Computed band gap, electron affinity and ionisation energy of films that contain strontium

Here we have 10 films that contain strontium, and the table gives their band gap, electron affinity and ionisation energy as we calculate them with HSE06@PBE in GPAW. Before these calculations, we relax the crystal structures with a different method, PBEsol.

| crystal | crystal structure | film | band gap (eV) | electron affinity (eV) | ionisation energy (eV) |
|---|---|---|---|---|---|
| SrF2(111) | fluorite | 16.6 Å | 8.5 | 1.03 | 9.5 |
| BaSrF4(110) | – | 8 Å, Ba at the surface | 7.2 | 0.66 | 7.9 |
| CsSrCl3(110) | Cmcm | 4.1 Å | 5.5 | 1.97 | 7.4 |
| SrSO3(010) | P2_1/m | 10.5 Å | 5.5 | 1.38 | 6.8 |
| SrBrF(100) | P4/nmm | 6.3 Å | 4.9 | 1.41 | 6.3 |
| SrSnS3(010) | Pnma | 7.7 Å | 1.9 | 4.16 | 6.1 |
| SrLaGaO4(100) | I4mm | 9.6 Å | 4.1 | 1.52 | 5.6 |
| SrZnNF(100) | P4/nmm | 5.5 Å | 1.7 | 2.58 | 4.3 |
| BaSrPI(11-20) | R3m | 6.9 Å | 1.4 | 2.06 | 3.5 |
| Sr4Sb2O(100) | I4/mmm | 9.9 Å | 0.9 | 2.25 | 3.1 |

Of all these crystals, Sr4Sb2O(100) shows the smallest band gap at 0.9 eV, while SrF2(111) reaches 8.5 eV, the largest band gap here. The table shows a clear tendency. Crystals whose band gap is larger mostly have an ionisation energy that is higher too. SrLaGaO4(100) breaks this: its band gap is 4.1 eV against 1.9 eV for SrSnS3(010), so it has the larger band gap, yet its ionisation energy of 5.6 eV is lower than the 6.1 eV of SrSnS3(010). Group the 4 crystals that contain fluorine together, and their mean band gap comes to 5.6 eV. The rest come to 3.2 eV.